The table lists the maximum gap near the Fermi level, distance to the site's neighbours and change in volume per atom of 9 point defects in crystals that contain tin, calculated with PBEsol in the unnamed code.

| crystal | crystal structure | defect | max. gap near the Fermi level (eV) | mean distance to neighbours (Å) | change in volume (%) |
|---|---|---|---|---|---|
| AlAgSnTe4 | I-4 | Si-doped, cell of 35 atoms | 0.3 | 2.54 | 0.701 |
| CdSnO3 | Pnma | 4.17% Se | 0.2 | 2.46 | 3.798 |
| SnS2 | Fd-3m | Pd-doped, cell of 24 atoms | 1.0 | 2.39 | -1.953 |
| CdSnP2 | I-42d | Ga-doped, cell of 40 atoms | 0.4 | 2.37 | -1.322 |
| Rb2SnCl6 | Fm-3m | Ga-doped, cell of 36 atoms | 2.4 | 2.36 | -1.918 |
| SnO2 | P4_2/mnm | Te-doped, cell of 24 atoms | 0.9 | 2.14 | 2.393 |
| ZnSnO3 | R-3 | Ta-doped, cell of 40 atoms | 1.5 | 2.01 | 0.833 |
| MgCdSn2O6 | R3 | Al-doped, cell of 40 atoms | 1.8 | 1.96 | -2.077 |
| SiGeSn2O8 | Imm2 | Al-doped, cell of 48 atoms | 1.9 | 1.92 | -1.739 |

The change in volume per atom ranges from -2.077 % for Al-doped MgCdSn2O6 to 3.798 % for CdSnO3 with 4.17% Se. In most cases, a crystal with a larger maximum gap near the Fermi level has a smaller change in volume per atom. Against this tendency, Ga-doped Rb2SnCl6 has a larger maximum gap near the Fermi level than Al-doped MgCdSn2O6 (2.4 eV against 1.8 eV) and still a larger change in volume per atom (-1.918 % against -2.077 %).